**Table of computed c-axis product of resistivity and mean free path, Fermi velocity, volume per atom and density of states near the Fermi level for crystals of space group P4/nmm**

Listed below are 12 crystals of space group P4/nmm together with their c-axis product of resistivity and mean free path, Fermi velocity, volume per atom and density of states near the Fermi level. These quantities were computed with PBEsol, and the calculations were run in VASP.

```
crystal  c-axis product of resistivity and mean free path (×10⁻¹⁶ Ω m²)  mean Fermi velocity (×10⁵ m/s)  volume per atom (Å³)  DOS within 0.2 eV of the Fermi level (states/eV per atom)
TaPt                                                              19.33                             5.2                16.432                                                        0.5
ZrAu                                                              16.61                             4.9                19.321                                                        0.5
TaNi                                                              13.64                             4.3                14.071                                                        0.5
TaPd                                                              18.20                             4.5                16.110                                                        0.6
AlNi                                                              10.06                             5.0                12.303                                                        0.6
TaRe                                                              13.72                             3.9                15.984                                                        0.6
FeCo                                                              11.38                             3.7                10.798                                                        0.8
TaRh                                                              14.21                             3.5                15.766                                                        0.8
AgPt                                                              17.13                             4.0                15.685                                                        0.9
TiS                                                               42.72                             3.4                14.782                                                        0.9
TaAu                                                              17.51                             2.9                17.184                                                        1.0
CoRu                                                               5.64                             3.7                11.878                                                        1.3
```

The largest c-axis product of resistivity and mean free path in the table belongs to TiS, with 42.72 ×10⁻¹⁶ Ω m². The smallest c-axis product of resistivity and mean free path is that of CoRu, with 5.64 ×10⁻¹⁶ Ω m². Crystals with a larger c-axis product of resistivity and mean free path generally have a larger volume per atom as well, although the relation is not strict. One deviation concerns TiS and ZrAu. The c-axis product of resistivity and mean free path is larger for TiS, at 42.72 ×10⁻¹⁶ Ω m² against 16.61 ×10⁻¹⁶ Ω m², but the volume per atom of TiS, 14.782 Å³, is smaller than that of ZrAu, 19.321 Å³. For the crystals TaNi 13.64 ×10⁻¹⁶ Ω m², TaPd 18.20 ×10⁻¹⁶ Ω m², TaPt 19.33 ×10⁻¹⁶ Ω m², related by substitution of one element down a group of the periodic table, each step brings an increase in the c-axis product of resistivity and mean free path.